# Calculated band gap and lattice parameter c for crystals of space group C2

The band gap and lattice parameter c given here for 7 crystals of space group C2 were obtained by calculation, using PW91 as implemented in VASP 6.6.1. The mean atomic mass needs no calculation. It is given by the formula of each crystal.

```
crystal,band gap (eV),c (Å),mean atomic mass (u)
Si2SnO6,3.26,5.7651,30.10
YScAl2N4,1.07,5.3771,30.48
HfSi2O6,5.09,5.8833,36.74
Cu2IN,0.00,6.6793,67.00
W2MoSi4Ge2,0.00,6.7083,80.14
W2MoSi3Ge3,0.00,6.7470,85.09
W2MoSiGe5,0.00,6.7976,94.98
```

The lattice parameter c ranges from 5.3771 Å for YScAl2N4 to 6.7976 Å for W2MoSiGe5. The lattice parameter c and the mean atomic mass tend to go together in this table: a larger lattice parameter c usually comes with a higher mean atomic mass. Not every pair follows the trend. Si2SnO6, whose lattice parameter c is larger than that of YScAl2N4 (5.7651 Å versus 5.3771 Å), has a mean atomic mass of 30.10 u, which is lower than the 30.48 u found for YScAl2N4. The mean lattice parameter c is 6.7510 Å for the 3 crystals that contain molybdenum and 5.9262 Å for all the others.

As a rule, PW91 gives band gaps that lie below the measured ones. The calculations say nothing about whether all of these crystals can be made, and a few of them exist only on paper.